For 8 sheets that contain tellurium we calculated the ionisation energy, minimum direct gap and electron affinity with PBEsol+D3, running GPAW, and the results are summarised below. The geometries used here come from an earlier relaxation with r2SCAN+D3(BJ).

| crystal | form | ionisation energy (eV) | minimum direct gap (eV) | electron affinity (eV) |
|---|---|---|---|---|
| GaIn5Te3Se3 | single layer | 5.6 | 1.493 | 4.18 |
| GaTe | single layer | 5.0 | 1.487 | 3.55 |
| In2Te5 | single layer | 5.0 | 1.292 | 3.92 |
| BiSbTeSe2 | single layer | 5.4 | 1.143 | 4.59 |
| Sn3TeSe8 | 2 layers | 5.5 | 0.835 | 5.27 |
| In2TeSe | 2 layers | 5.2 | 0.811 | 4.44 |
| Sb4Te5Se | 2 layers | 4.8 | 0.404 | 4.51 |
| Bi2Sb2Te5Se | 3 layers | 5.0 | 0.313 | 4.68 |

The minimum direct gap generally runs against the electron affinity: where one is larger, the other is usually smaller. Compare BiSbTeSe2 and In2TeSe: 4.59 eV against 4.44 eV for the electron affinity, but 1.143 eV against 0.811 eV for the minimum direct gap, so the minimum direct gap of BiSbTeSe2 is larger despite its larger electron affinity.